### Results for crystals of space group I4/mmm: mean nearest-neighbour distance and density of states near the Fermi level

The following table holds calculated mean nearest-neighbour distance and density of states near the Fermi level for 13 crystals of space group I4/mmm. The calculations used PBEsol and were run in Quantum ESPRESSO 7.5.

| crystal | mean nearest-neighbour distance (Å) | DOS within 0.2 eV of the Fermi level (states/eV per atom) |
|---|---|---|
| Cu2PdH2 | 1.78 | 0.23 |
| Cu3Si | 2.53 | 0.24 |
| Na2PbO2 | 2.25 | 0.34 |
| Ti2NbN3 | 2.09 | 0.42 |
| Zr2TiN2O | 2.17 | 0.49 |
| Ba2FeF6 | 2.27 | 0.51 |
| Sr2Fe2S2OF2 | 2.31 | 0.52 |
| Na3In | 3.42 | 0.55 |
| CsTi2P2 | 2.70 | 0.61 |
| V4Zn5 | 2.53 | 0.68 |
| RbFe2As2 | 2.54 | 0.82 |
| Rh2IrSn | 2.75 | 1.18 |
| MnNi2Cu2 | 2.46 | 1.18 |

No crystal here exceeds Na3In in mean nearest-neighbour distance, and none falls below Cu2PdH2. A larger mean nearest-neighbour distance is, for the most part, accompanied by a higher density of states near the Fermi level. Na3In and MnNi2Cu2 depart from this pattern. The mean nearest-neighbour distance is larger for Na3In (3.42 Å) than for MnNi2Cu2 (2.46 Å), yet the density of states near the Fermi level of Na3In, at 0.55 states/eV per atom, is lower than the 1.18 states/eV per atom found for MnNi2Cu2. For CsTi2P2 and Rh2IrSn, the mean nearest-neighbour distance is almost the same (2.70 Å and 2.75 Å), while the density of states near the Fermi level is 0.61 states/eV per atom for the first and 1.18 states/eV per atom for the second.